Gallium-doped crystals that contain oxygen: maximum gap near the Fermi level, change in volume per atom, distance to the site's neighbours and maximum atomic spin moment

None of the numbers in this table were measured. They are the maximum gap near the Fermi level, change in volume per atom, distance to the site's neighbours and maximum atomic spin moment of 8 gallium-doped crystals that contain oxygen, computed with r2SCAN in the unnamed plane-wave code.

| crystal | crystal structure | defect | max. gap near the Fermi level (eV) | change in volume (%) | mean distance to neighbours (Å) | max. spin moment of an atom (μB) |
|---|---|---|---|---|---|---|
| SnO2 | Pbcn | Ga-doped, cell of 24 atoms | 1.61 | -1.422 | 2.003 | 0.428 |
| CdSnO3 | Pnma | Ga-doped, cell of 40 atoms | 1.63 | -1.199 | 2.011 | 0.126 |
| CaSnO3 | R-3 | Ga-doped, cell of 40 atoms | 3.74 | -1.048 | 2.028 | 0.121 |
| Mg4NiO5 | C2/m | Ga-doped, cell of 50 atoms | 2.26 | 0.591 | 2.027 | 1.541 |
| In2Ge2O7 | Fd-3m | Ga-doped, cell of 44 atoms | 1.94 | 0.692 | 1.961 | 0.075 |
| Si3GeO8 | C2 | Ga-doped, cell of 48 atoms | 5.24 | 1.136 | 1.811 | 0.164 |
| CaTiGeO5 | C2/c | Ga-doped, cell of 32 atoms | 2.95 | 1.192 | 1.832 | 0.284 |
| Mg2SiO4 | Cmc2_1 | Ga-doped, cell of 42 atoms | 5.43 | 2.025 | 1.974 | 0.151 |

Crystals with a larger maximum gap near the Fermi level tend to have a larger change in volume per atom as well. The tendency does not hold everywhere. Compared with Ga-doped In2Ge2O7, Ga-doped CaSnO3 has a larger maximum gap near the Fermi level (3.74 eV against 1.94 eV) but a smaller change in volume per atom (-1.048 % against 0.692 %). The change in volume per atom ranges from -1.422 % for Ga-doped SnO2 up to 2.025 % for Ga-doped Mg2SiO4. The 3 crystals that contain tin have a mean change in volume per atom of -1.223 %, while the rest average 1.127 %.